### A table of crystals of space group Pm that contain selenium with their volume per atom and formation energy

The table below lists the volume per atom and formation energy of 16 crystals of space group Pm that contain selenium, as calculated with PET-OMAD-S in UPET 0.3.1. The mean atomic mass is given for reference. It is determined by the formula rather than by the calculations.

```
crystal,mean atomic mass (u),volume per atom (Å³),formation energy (eV/atom)
Pb4Te2SeS,149.4,31.9,-0.38
Cd6Te3Se2S,103.9,30.4,-0.47
Ge6Sn2TeSe7,84.6,23.7,-0.27
MgZn8CdSe10,72.5,23.3,-0.70
Zn4SeS3,54.6,20.0,-0.78
Mg2Zn2TeSe3,68.0,25.7,-0.85
Ga4Tl4TeSe2S5,96.4,24.6,-0.54
Bi4Te3Se3,145.6,30.8,-0.26
Ga4Te3Se3,89.9,27.8,-0.34
MgZnCd8Se10,88.9,27.4,-0.63
ScRh6Se2C2,76.8,13.9,-0.17
Zn6Te3Se2S,80.4,24.5,-0.53
Cd4TeSeS2,90.0,27.8,-0.52
Sn2Pb2TeSeS2,115.3,28.0,-0.43
Mg2Cd2HgSe4S,82.2,26.7,-0.77
Ag6AsPSe8,86.6,23.8,-0.05
```

In most cases, the crystals whose volume per atom is larger are also those whose mean atomic mass is higher. The tendency does not hold in every case. Compare Mg2Zn2TeSe3 and Ge6Sn2TeSe7: the former has the larger volume per atom (25.7 Å³ against 23.7 Å³), but its mean atomic mass is lower (68.0 u against 84.6 u). For the 10 crystals that contain tellurium, the mean volume per atom amounts to 27.5 Å³, compared with 22.5 Å³ for the remainder of the table.